### Calculated density, minimum direct gap and mean nearest-neighbour distance of crystals of space group R3m that contain selenium

Listed below are the density, minimum direct gap and mean nearest-neighbour distance of 11 crystals of space group R3m that contain selenium, as calculated using r2SCAN and the VASP code. Unlike the other columns, the mean atomic mass is determined by the formula alone and is not a result of the calculations.

| crystal | density (g/cm³) | mean atomic mass (u) | minimum direct gap (eV) | mean nearest-neighbour distance (Å) |
|---|---|---|---|---|
| Cd5Te4Se | 5.634 | 115.14 | 0.8 | 2.78 |
| Cd7Te5Se2 | 5.624 | 113.06 | 0.7 | 2.76 |
| ZnCd3Te3Se | 5.620 | 108.05 | 0.9 | 2.70 |
| ZnHgSe2 | 6.761 | 105.98 | 0.2 | 2.51 |
| CuSbTeSe | 6.110 | 97.97 | 0.2 | 2.68 |
| CdSnSe2 | 5.473 | 97.27 | 1.1 | 2.71 |
| ZnCdTeSe | 5.561 | 96.09 | 1.2 | 2.55 |
| KSe3Br | 3.349 | 71.18 | 1.4 | 2.70 |
| Zn8Se5S3 | 4.894 | 63.38 | 1.9 | 2.39 |
| VCu3SeS3 | 4.330 | 52.09 | 1.5 | 2.25 |
| Mg8Se5S3 | 2.870 | 42.84 | 3.3 | 2.50 |

The mean nearest-neighbour distance tends to be larger where the mean atomic mass is higher, although the trend is not strict. Not all crystals follow this pattern. The mean atomic mass is higher for ZnHgSe2 (105.98 u) than for KSe3Br (71.18 u), whereas the mean nearest-neighbour distance of ZnHgSe2 (2.51 Å) is smaller than that of KSe3Br (2.70 Å). Of all entries, Cd5Te4Se shows the largest mean nearest-neighbour distance, 2.78 Å, and VCu3SeS3 the smallest, 2.25 Å.